This table gives surface energy, ionisation energy and mean nearest-neighbour distance for 9 films with (110) faces. The values are not measured. They were calculated with PBEsol, using VASP.

```
crystal	crystal structure	film	surface energy (J/m²)	ionisation energy (eV)	mean nearest-neighbour distance (Å)
GaAgSe2(110)	I-42d	4.2 Å	0.30	6.01	2.3933
Sn7Se5S2(110)	C2/m	8.1 Å	0.35	4.77	2.6768
TlCuSe2(110)	I-42d	8.3 Å	0.35	4.94	2.4122
ZnSe(110)	zinc blende	8.1 Å	0.41	5.70	2.3942
MgSe(110)	zinc blende	16.8 Å	0.50	6.30	2.5410
LiZnN(110)	half-Heusler	10.3 Å	1.16	3.74	2.0463
ZrCoBi(110)	half-Heusler	4.3 Å	1.53	3.96	2.4190
ScN(110)	rock salt	9.5 Å	2.85	3.37	2.1101
AlN(110)	rock salt	10.0 Å	3.43	4.57	1.9654
```

Among these crystals, the ionisation energy ranges from 3.37 eV for ScN(110) to 6.30 eV for MgSe(110). When the crystals are compared by ionisation energy, those with a higher ionisation energy mostly have a lower surface energy. Compare MgSe(110) and Sn7Se5S2(110). MgSe(110) has the higher ionisation energy, 6.30 eV against 4.77 eV. Its surface energy, however, is higher: 0.50 J/m² against 0.35 J/m². The 5 crystals that contain selenium have a mean ionisation energy of 5.54 eV. The mean for the other crystals is 3.91 eV.